Here 9 crystals of three elements appear with their minimum direct gap and elastic constant C13, each computed with r2SCAN+rVV10 using the unnamed plane-wave code.

```
crystal	structure	minimum direct gap (eV)	C13 (GPa)
MgSiO3	R3c	6.58	123
MgGeO3	R-3	5.02	90
WPbO4	I4_1/a	3.67	57
GaAlP2	P3m1	2.06	41
WMoSe4	P-6m2	1.36	11
Sc4GeTe7	P-3m1	1.20	14
WMoTe4	P-6m2	0.98	11
As2Te2Se	R-3m	0.65	18
NaAgSe	P4/nmm	0.52	30
```

A larger minimum direct gap tends to go with a higher elastic constant C13. WMoSe4 breaks the pattern relative to NaAgSe. Its minimum direct gap is larger (1.36 eV against 0.52 eV), and still its elastic constant C13 is lower (11 GPa against 30 GPa). Averaged over the 3 crystals that contain oxygen, the elastic constant C13 is 90 GPa. The remaining crystals average 21 GPa.